### Single layers: density of states near the Fermi level, mean nearest-neighbour distance, maximum atomic spin moment and work function

This table covers 9 single layers. For each, it gives the density of states near the Fermi level, mean nearest-neighbour distance, maximum atomic spin moment and work function, calculated with r2SCAN in the unnamed code.

| crystal | DOS within 0.2 eV of the Fermi level (states/eV per atom) | mean nearest-neighbour distance (Å) | max. spin moment of an atom (μB) | work function (eV) |
|---|---|---|---|---|
| TiNbS4 | 0.20 | 2.4585 | 0.350 | 6.360 |
| VSnS4 | 0.20 | 2.4378 | 1.063 | 6.401 |
| ZrVS4 | 0.31 | 2.4344 | 1.123 | 6.297 |
| HfVS4 | 0.28 | 2.4300 | 1.151 | 6.242 |
| VWTe4 | 0.28 | 2.7153 | 1.269 | 5.085 |
| CoPd5Cl2 | 0.73 | 2.6092 | 2.451 | 5.889 |
| CoPd5Br2 | 0.81 | 2.6837 | 2.456 | 5.418 |
| CoPd5I2 | 0.82 | 2.7052 | 2.468 | 4.684 |
| MnPTe3 | 0.12 | 2.5038 | 4.461 | 4.768 |

For work function, VSnS4 stands at the top with 6.401 eV. CoPd5I2 stands at the bottom with 4.684 eV. A trend links the two properties. When the work function is larger, the maximum atomic spin moment is usually smaller. An exception is VSnS4. Its work function of 6.401 eV is larger than the 6.360 eV of TiNbS4. Its maximum atomic spin moment of 1.063 μB is larger than the 0.350 μB of TiNbS4. On average, the work function is 6.325 eV for the 4 crystals that contain sulfur. For the rest, it is 5.169 eV.